Crystals that contain phosphorus, calculated minimum optical phonon frequency and mean nearest-neighbour distance

The table below lists minimum optical phonon frequency and mean nearest-neighbour distance for 16 crystals that contain phosphorus, calculated with PBE in VASP.

```
crystal      structure  min. optical phonon at Γ (cm⁻¹)  mean nearest-neighbour distance (Å)
Al2B3P5             C2                           205.28                                 2.07
In3Sb2P          I-4m2                            35.22                                 2.75
AlGa2P3           P3m1                            72.10                                 2.38
B3SbP2            P3m1                           123.70                                 2.00
AlGa2In2P5         R3m                            44.90                                 2.43
LaZnPO          P4/nmm                            59.38                                 2.44
In3P2N            P3m1                            43.79                                 2.38
AlGa2P3           Imm2                           101.54                                 2.38
B4P3N             Pmm2                           265.19                                 1.78
Ga3P2N            P3m1                            71.47                                 2.18
Al3InP4           Amm2                            67.95                                 2.40
In6Sb5P          P-3m1                            29.63                                 2.99
Mg2BeAsP          P3m1                           113.12                                 2.50
K4HgP2            R-3m                            49.63                                 2.94
In5AsP4           Imm2                            48.07                                 2.59
AlGaSbP     I2_12_12_1                            78.20                                 2.49
```

The highest minimum optical phonon frequency in the table belongs to B4P3N at 265.19 cm⁻¹, the lowest to In6Sb5P at 29.63 cm⁻¹. The table shows a tendency for minimum optical phonon frequency to be lower where mean nearest-neighbour distance is larger. An exception: Mg2BeAsP has a mean nearest-neighbour distance of 2.50 Å against 2.38 Å for In3P2N, so the larger value, but a minimum optical phonon frequency of 113.12 cm⁻¹ against 43.79 cm⁻¹, which is higher.